Unnamed-code calculations with PBE give the mean nearest-neighbour distance, density, effective electron mass and band gap of the 10 crystals that contain germanium listed here. PBE usually yields slightly larger volumes than measured, hence slightly low densities. Calculations of this kind cannot confirm that every crystal here can be made. Some exist only on paper.

```
crystal,mean nearest-neighbour distance (Å),density (g/cm³),electron mass (mₑ),band gap (eV)
Hf3GeSn2N8 (Pm),2.01,7.156,0.34,1.071
Zr2GeO6 (P-3m1),2.12,6.102,1.12,2.038
Zr2GeO6 (Immm),2.14,6.088,0.54,0.761
HfSiGeSnO8 (Cm),1.88,6.075,0.41,2.277
HfGeSn4N8 (Pm),2.00,6.064,0.16,0.413
ZrHfSiGeO8 (Pm),1.80,5.950,0.86,3.791
GeC (R-3m),1.79,5.567,0.31,0.524
SiGe3Sn4N8 (P1),1.90,5.134,0.51,1.276
TiGeO4 (Cmmm),1.93,4.988,0.53,1.234
HfSi4Ge2SnO16 (C2),1.67,3.310,0.75,3.739
```

The effective electron mass is largest for Zr2GeO6 (P-3m1), at 1.12 mₑ, and smallest for HfGeSn4N8, at 0.16 mₑ. Where the band gap is larger, the effective electron mass is usually larger too. Counter to this, the effective electron mass of HfSiGeSnO8 (0.41 mₑ) is smaller than that of Zr2GeO6 (Immm) (0.54 mₑ), although HfSiGeSnO8 has the larger band gap (2.277 eV against 0.761 eV). The 3 crystals that contain zirconium have a mean effective electron mass of 0.84 mₑ, against 0.43 mₑ for the rest.